Elastic constant C12, elastic constant C33, effective electron mass and minimum optical phonon frequency, calculated with PBEsol in SIESTA 5.4.2, for 11 crystals that contain sulfur. Values are below.

```
crystal  structure  C12 (GPa)  C33 (GPa)  electron mass (mₑ)  min. optical phonon at Γ (cm⁻¹)
Cd2SeS        P3m1      50.35       87.8                0.09                             35.0
SrAg2S2      P-3m1      47.49      103.6                0.15                             74.1
Zn4CdS5        R3m      70.42      154.7                0.17                             36.0
ZnS         P6_3mc      82.66      170.4                0.17                             51.0
MgPbSeS        R3m      37.64      102.0                0.27                             78.9
LiInS2       I-42d      30.06       57.4                0.30                             79.4
InPS4          I-4      10.71       37.7                0.34                             85.0
Hf2SN2    P6_3/mmc     171.63      285.1                0.44                             53.5
TiSnS4         I-4       7.38       41.3                0.62                             72.9
AlPS4          I-4       3.46       44.5                0.66                            105.9
VBS4           I-4       7.30       65.7                0.73                             70.8
```

Most crystals here follow one pattern. The higher the elastic constant C12, the lower the minimum optical phonon frequency. A few break it. Compare MgPbSeS and VBS4. MgPbSeS has the higher elastic constant C12, 37.64 GPa against 7.30 GPa. But its minimum optical phonon frequency is higher, 78.9 cm⁻¹ against 70.8 cm⁻¹. Hf2SN2 also goes against the trend when compared with Cd2SeS. Its elastic constant C12 is higher (171.63 GPa vs. 50.35 GPa). Yet its minimum optical phonon frequency is higher (53.5 cm⁻¹ vs. 35.0 cm⁻¹). Largest value of minimum optical phonon frequency is for AlPS4 (105.9 cm⁻¹). Smallest is for Cd2SeS (35.0 cm⁻¹).